### Table of maximum zone-centre phonon frequency without LO shift, minimum optical phonon frequency and formation energy for crystals that contain copper

Below are 10 crystals that contain copper with their maximum zone-centre phonon frequency without LO shift, minimum optical phonon frequency and formation energy. The values come from calculations with PBEsol, run in VASP.

```
crystal    structure  max. phonon at Γ, no LO shift (cm⁻¹)  min. optical phonon at Γ (cm⁻¹)  formation energy (eV/atom)
Al5Cu           Cmmm                                329.35                            92.95                       -0.03
Mg2CuSn        F-43m                                252.68                            51.01                        0.04
AlCuSe2        I-42d                                359.81                            62.24                       -0.61
LiCuBrCl        P3m1                                373.54                            35.22                       -1.03
Cu2ClF        P4/mmm                                328.04                           -93.72                       -0.52
ScInCu2O4       P2/m                                671.28                            39.59                       -1.79
TlCuSe2        P-4m2                                191.47                            42.42                       -0.20
RbKCu2O4        Amm2                                668.52                            74.16                       -1.05
Tl2CuAuO2       C2/m                                622.67                            41.60                       -0.37
CuIr       NiAs type                                254.65                            52.23                        0.13
```

The maximum zone-centre phonon frequency without LO shift and the formation energy tend to move in opposite directions. A higher maximum zone-centre phonon frequency without LO shift mostly goes with a lower formation energy. One exception is Tl2CuAuO2. It has a higher maximum zone-centre phonon frequency without LO shift than AlCuSe2 (622.67 cm⁻¹ against 359.81 cm⁻¹), but a higher formation energy (-0.37 eV/atom against -0.61 eV/atom). The formation energy is highest for CuIr (0.13 eV/atom) and lowest for ScInCu2O4 (-1.79 eV/atom). Split the table into the 3 crystals that contain oxygen and the rest. The mean formation energy is -1.07 eV/atom for the first group and -0.32 eV/atom for the second.

If a phonon frequency in the table is negative, read it as imaginary. This means the structure is not stable in this form. Calculations like these cannot tell whether every crystal here can be made. Some are known only on paper.